**Calculated band gap and ionisation energy of films that contain gallium**

The band gap and ionisation energy given here for 9 films that contain gallium are calculated values (PBE, Quantum ESPRESSO).

```
crystal              crystal structure                     film  band gap (eV)  ionisation energy (eV)
Al3Ga2As2P3(11-20)                 R3m                    5.9 Å            0.5                     5.4
Al2Ga3Sb2As3(100)                I-4m2                    8.4 Å            0.7                     4.8
GaAs(110)                  zinc blende                   14.2 Å            0.7                     4.9
Ga2In3Sb2As3(11-20)                R3m                    8.8 Å            0.8                     4.8
Ga2In3As4P(100)                   Imm2                    8.4 Å            0.9                     4.9
Al2GaAs3(010)                        –  12 Å, As at the surface            1.1                     5.1
Al2GaP3(010)                        Cc                   17.5 Å            1.2                     5.6
GaAlN2(11-20)                      R3m                    6.3 Å            1.9                     5.7
AlGaO3(10-11)                      R-3                   12.2 Å            2.5                     7.1
```

In general, the band gap is larger where the ionisation energy is higher. An exception is Al3Ga2As2P3(11-20): its ionisation energy is higher than that of Ga2In3Sb2As3(11-20) (5.4 eV against 4.8 eV), yet its band gap is smaller (0.5 eV against 0.8 eV). Grouping the table by whether the crystals contain arsenic gives a mean ionisation energy of 5.0 eV for those 6 crystals and 6.1 eV for the others.